Table of maximum atomic spin moment, maximum shift of a host atom and maximum gap near the Fermi level for point defects in crystals that contain sodium

This section collects maximum atomic spin moment, maximum shift of a host atom and maximum gap near the Fermi level for 18 point defects in crystals that contain sodium. All values are my own PBEsol results from GPAW.

```
crystal     crystal structure                                                                 defect  max. spin moment of an atom (μB)  max. shift of a host atom (Å)  max. gap near the Fermi level (eV)
NaLiCl2                P4/mmm                   Cl vacancy (next to 4 Li and 2 Na), cell of 31 atoms                             0.021                          0.332                               4.021
Na2Te            antifluorite                                    Na-on-Te antisite, cell of 24 atoms                             0.022                          0.159                               0.640
NaH                    I4/mmm  Na vacancy, +0.5% biaxial strain in the (001) plane, cell of 31 atoms                             0.025                          0.172                               3.465
Cs2NaCl3                P-3m1                                           Na vacancy, cell of 23 atoms                             0.057                          0.231                               4.744
Na2S             antifluorite                                           Na vacancy, cell of 47 atoms                             0.064                          0.214                               2.444
NaPF6                     R-3                                           Na vacancy, cell of 31 atoms                             0.068                          0.081                               7.379
NaBH4                P4_2/nmc                                           Na vacancy, cell of 23 atoms                             0.074                          0.778                               4.029
K3Na3B2S6                 P-1                        B-on-S antisite (site 1 of 3), cell of 28 atoms                             0.075                          0.855                               0.657
Na3AlGeSe                Ima2                             Na vacancy (6-fold site), cell of 23 atoms                             0.081                          0.442                               0.413
NaCoO2               P6_3/mmc                                           Na vacancy, cell of 31 atoms                             0.110                          0.050                               0.704
NaBF4                    Cmcm                              F vacancy (site 2 of 2), cell of 35 atoms                             0.132                          0.081                               5.051
Na3CaLuSe4              P-43m                                    Na-on-Lu antisite, cell of 36 atoms                             0.133                          0.431                               2.347
NaCuO                  I4/mmm                                           Cu vacancy, cell of 35 atoms                             0.160                          0.161                               1.389
Na6ICl5                  Cmmm                             Na vacancy (site 1 of 4), cell of 23 atoms                             0.164                          0.459                               4.377
NaS                  P6_3/mmc                       S-on-Na antisite (site 2 of 2), cell of 32 atoms                             0.172                          0.346                               0.732
NaI                 rock salt                                       I interstitial, cell of 33 atoms                             0.219                          1.443                               2.030
NaCrS2                   R-3m                                           Cr vacancy, cell of 27 atoms                             2.445                          0.214                               0.540
Na2MnCl4                 Pbam                             Cl vacancy (5-fold site), cell of 27 atoms                             4.171                          0.272                               1.654
```

I find the largest value of maximum shift of a host atom for the I interstitial in NaI, 1.443 Å, and the smallest for the Na vacancy in NaCoO2, 0.050 Å. Sorting by maximum shift of a host atom does not bring the maximum atomic spin moment into any clear order.